For 15 crystals of space group R3m that contain tellurium, I ran PBEsol calculations in SIESTA and collected the formation energy and band gap in the table below.

```
crystal	formation energy (eV/atom)	band gap (eV)
Mg4Te3Se	-0.9033	1.97
Cd3HgTe4	-0.2229	0.41
NaYTeSe	-1.5728	1.14
Zn4PbTe5	-0.2134	0.66
ZnSnTeC	0.4937	0.00
Mg4SnTeSe4	-1.0451	0.51
Hg5Te3Se2	-0.1810	0.00
GeSb2Te3Se	-0.0280	0.00
Mg2Cd2HgTe5	-0.4543	0.84
Mg3HgTe4	-0.6441	1.06
Hg5Te4Se	-0.1583	0.00
Cd2Hg3Te2Se3	-0.2941	0.00
InCuTeS	-0.2304	0.00
ZnPbTeS	-0.3011	0.47
InTe3	-0.0209	0.00
```

For the 4 crystals that contain magnesium, the mean band gap comes to 1.09 eV, compared with 0.24 eV for all other entries. There is a tendency for the formation energy to be lower where the band gap is larger. An exception to this is Zn4PbTe5 compared with Cd2Hg3Te2Se3. Its band gap is larger (0.66 eV against 0.00 eV), and still its formation energy (-0.2134 eV/atom) is higher than that of Cd2Hg3Te2Se3 (-0.2941 eV/atom).